For 9 crystals that contain barium, we calculated the minimum direct gaps with r2SCAN, using VASP, and collect the results in the following table. The crystal structures used here had been relaxed beforehand with PBEsol. The mean atomic mass is given for reference. It depends only on the formula and was not computed.

| crystal | structure | minimum direct gap (eV) | mean atomic mass (u) |
|---|---|---|---|
| BaTeO3 | P2_1/m | 2.997 | 62.59 |
| BaSrBi4O12 | P2/m | 1.825 | 69.60 |
| BaSc2TiO6 | Imm2 | 3.367 | 37.11 |
| BaH2 | Pnma | 3.793 | 46.45 |
| BaCdWMoO8 | I-4 | 3.192 | 54.79 |
| BaSrSb4O12 | P2/m | 3.691 | 50.22 |
| BaSrTi2O6 | R3m | 2.488 | 41.67 |
| BaCaSn2O6 | P4/mmm | 2.745 | 51.08 |
| BaCaHf2O6 | Pmm2 | 4.350 | 63.04 |

At the two ends of the range in minimum direct gap are BaCaHf2O6, with 4.350 eV, and BaSrBi4O12, with 1.825 eV. The minimum direct gap does not follow the mean atomic mass in any obvious way here.